# Maximum atomic spin moment, density of states at the Fermi level and formation energy across crystals of four elements

The table below collects the maximum atomic spin moment, density of states at the Fermi level and formation energy for 6 crystals of four elements, computed with LDA in VASP 6.6.1. Unlike the other columns, the mean atomic mass follows from the formula alone.

| crystal | max. spin moment of an atom (μB) | mean atomic mass (u) | DOS at the Fermi level (states/eV per atom) | formation energy (eV/atom) |
|---|---|---|---|---|
| La2MnAlO6 (P4/mmm) | 2.26 | 45.6 | 0.31 | -3.36 |
| TiVPb2S6 (Pmm2) | 0.79 | 70.6 | 0.33 | -0.80 |
| TiVPb2Se6 (Pmm2) | 0.99 | 98.7 | 0.31 | -0.52 |
| FeCoNiPt (Pmmm) | 2.68 | 92.1 | 0.78 | -0.09 |
| MnCoNiPt (Pmmm) | 2.58 | 91.9 | 1.10 | -0.08 |
| CoNiCuPt (Pmmm) | 1.54 | 94.1 | 1.45 | 0.02 |

Most of the time, the crystal with the higher density of states at the Fermi level is also the one with the higher formation energy. Take TiVPb2S6 and TiVPb2Se6, though. The density of states at the Fermi level of TiVPb2S6 is higher, 0.33 states/eV per atom to 0.31 states/eV per atom, but its formation energy, at -0.80 eV/atom, is lower than the -0.52 eV/atom of TiVPb2Se6. These are calculations, so they do not show whether every crystal here can be made. A few exist only on paper.